Calculated density of states near the Fermi level and Fermi velocity of crystals that contain cobalt

I calculated the density of states near the Fermi level and Fermi velocity of 6 crystals that contain cobalt with r2SCAN+rVV10, using the unnamed plane-wave code, and the values are collected below. All structures come from an earlier relaxation with PBEsol.

```
crystal            DOS within 0.2 eV of the Fermi level (states/eV per atom)  mean Fermi velocity (×10⁵ m/s)
CoRu (P4/mmm)                                                          1.160                            4.41
MnCo2Si (Heusler)                                                      0.276                            5.67
AlCoCu2 (R-3m)                                                         0.475                            4.70
CoRu (Cmcm)                                                            1.215                            2.67
AlCoAg2 (R-3m)                                                         0.485                            4.96
AlCoNi2 (R-3m)                                                         0.809                            3.33
```

Most crystals with a higher Fermi velocity have a lower density of states near the Fermi level. Compared with AlCoNi2, CoRu (P4/mmm) has a higher Fermi velocity (4.41 ×10⁵ m/s against 3.33 ×10⁵ m/s) and still a density of states near the Fermi level that is higher (1.160 states/eV per atom against 0.809 states/eV per atom).